### Calculated effective hole mass and band gap of crystals that contain hafnium

Using SIESTA, WC calculations were carried out for 9 crystals that contain hafnium. The table holds their calculated effective hole mass and band gap. The geometries came from an earlier relaxation with PBE. The mean atomic masses were derived from the formulas alone.

```
crystal	structure	hole mass (mₑ)	band gap (eV)	mean atomic mass (u)
Hf2SiGeO8	I-4	1.5	4.25	49
Zr2HfSiO8	I-4	2.2	3.95	43
HfO2	P2_1/c	2.2	3.84	70
Ba2SrHf3O9	P-3m1	1.2	3.46	69
HfTiPb2O6	Fm-3m	0.5	2.39	74
HfTi3O8	C2/m	2.7	1.85	38
ZrHfGe2O8	C2/m	1.7	1.14	45
HfTiNi2Sn2	Pmn2_1	0.8	0.44	97
Hf3TiS8	P-4m2	0.3	0.30	70
```

- Crystals with a higher mean atomic mass mostly had a smaller effective hole mass.
- Against this, HfO2 had a higher mean atomic mass than Hf2SiGeO8 (70 u and 49 u), while its effective hole mass was larger (2.2 mₑ and 1.5 mₑ).
- HfO2 and Ba2SrHf3O9 had nearly the same mean atomic mass (70 u and 69 u) but clearly different effective hole masses (2.2 mₑ and 1.2 mₑ).